### Computed degree of spin polarisation near the Fermi level and net spin moment per atom, crystals of two elements

Here we list 16 crystals of two elements together with their degree of spin polarisation near the Fermi level and net spin moment per atom. The values are results of AM05 calculations that we run in Quantum ESPRESSO. We take the mean atomic mass from the formula, not from the calculations.

| crystal | degree of spin polarisation (%) | mean atomic mass (u) | net moment per atom (μB) |
|---|---|---|---|
| MnNi3 (Cu3Au type) | 18.8 | 58 | 1.053 |
| FePt3 (Cu3Au type) | 38.0 | 160 | 1.070 |
| VFe (CsCl type) | 59.4 | 53 | 0.356 |
| FeCo3 (Cu3Au type) | 64.4 | 58 | 1.847 |
| AlFe (CsCl type) | 69.0 | 41 | 0.330 |
| FeCo (CsCl type) | 58.9 | 57 | 2.246 |
| VPt3 (Cu3Au type) | 74.1 | 159 | 0.310 |
| Mn4N (Pm-3m) | 58.6 | 47 | 0.285 |
| FeW3 (Fm-3m) | 21.6 | 152 | 0.475 |
| NiO (zinc blende) | 44.6 | 37 | 0.884 |
| MnSi (P2_13) | 25.9 | 42 | 0.424 |
| TiTa2 (cubic Laves) | 11.4 | 137 | 0.154 |
| FePd3 (Cu3Au type) | 48.4 | 94 | 1.092 |
| CoW3 (Fm-3m) | 12.2 | 153 | 0.347 |
| FePt (R-3m) | 50.2 | 125 | 1.583 |
| MnPt3 (Cu3Au type) | 30.7 | 160 | 1.044 |

The net spin moment per atom does not follow the degree of spin polarisation near the Fermi level in any clear way here. Compare VFe and FeCo: almost equal in degree of spin polarisation near the Fermi level (59.4 %, 58.9 %), they part clearly in net spin moment per atom (0.356 μB, 2.246 μB).